### The volume per atom and Fermi velocity of crystals that contain copper

The table below lists the volume per atom and Fermi velocity of 10 crystals that contain copper, all calculated with WC in GPAW.

| crystal | structure | volume per atom (Å³) | mean Fermi velocity (×10⁵ m/s) |
|---|---|---|---|
| InCuSn | half-Heusler | 21.06 | 11.59 |
| CuAgSn2 | P-3m1 | 20.42 | 10.72 |
| Al2Cu | P4/mmm | 15.97 | 10.20 |
| CuPt | R-3m | 13.56 | 7.48 |
| ZrCdCu2 | Heusler | 15.70 | 5.56 |
| Cu3Ru | Pmmm | 12.14 | 4.15 |
| Nb2AlCu | Pmmm | 15.52 | 3.83 |
| NiCu | R-3m | 10.89 | 3.53 |
| Ti2CuW | P4/mmm | 14.90 | 3.30 |
| MnCu3 | Cu3Au type | 12.15 | 3.21 |

- As a rule, though not a strict one, the volume per atom increases along with the Fermi velocity.
- Compare Cu3Ru and Ti2CuW. Cu3Ru has the higher Fermi velocity, 4.15 ×10⁵ m/s against 3.30 ×10⁵ m/s, yet the volume per atom of Cu3Ru, at 12.14 Å³, is smaller than the 14.90 Å³ of Ti2CuW.
- CuPt and Nb2AlCu form a further exception. At 7.48 ×10⁵ m/s, CuPt has a higher Fermi velocity than Nb2AlCu, which reaches 3.83 ×10⁵ m/s. Its volume per atom, however, is smaller than that of Nb2AlCu, with 13.56 Å³ against 15.52 Å³.